Here are the maximum atomic spin moment and formation energy of 16 crystals of space group P2/m, as obtained from PBEsol calculations with GPAW.

```
crystal     max. spin moment of an atom (μB)  formation energy (eV/atom)
MnGaSe2Cl                              4.158                     -0.3447
MnGaSe2Br                              4.087                     -0.2931
MnGaSe2I                               3.949                     -0.2062
MnFeNi3Pd3                             3.455                     -0.0718
TaFeSe2O2                              3.044                     -1.1970
FeNiPt2                                2.953                     -0.0976
FeNiPtIr                               2.754                     -0.0275
FeCo2Pt                                2.660                     -0.0307
Fe5Co2Ni3                              2.497                     -0.0044
MnFe2Ni3                               2.430                     -0.0087
CoNiPt2                                1.893                     -0.0187
CoPt                                   1.857                     -0.0356
CoCuPt2                                1.854                     -0.0074
CoAg                                   1.748                      0.4337
Co5Cu                                  1.645                      0.0794
CrMoGe2S2                              0.982                     -0.1679
```

MnGaSe2Cl has the largest maximum atomic spin moment in the table at 4.158 μB, and CrMoGe2S2 the smallest maximum atomic spin moment at 0.982 μB. There is a tendency for the formation energy to be lower where the maximum atomic spin moment is larger. Fe5Co2Ni3 has a larger maximum atomic spin moment than CrMoGe2S2 (2.497 μB vs. 0.982 μB), yet the formation energy of Fe5Co2Ni3 is higher: -0.0044 eV/atom vs. -0.1679 eV/atom. For the 3 crystals that contain gallium, the mean maximum atomic spin moment comes to 4.065 μB, compared with 2.290 μB for all other entries. Not all of these crystals are necessarily possible to make, and calculations like these cannot decide that. Some exist only on paper.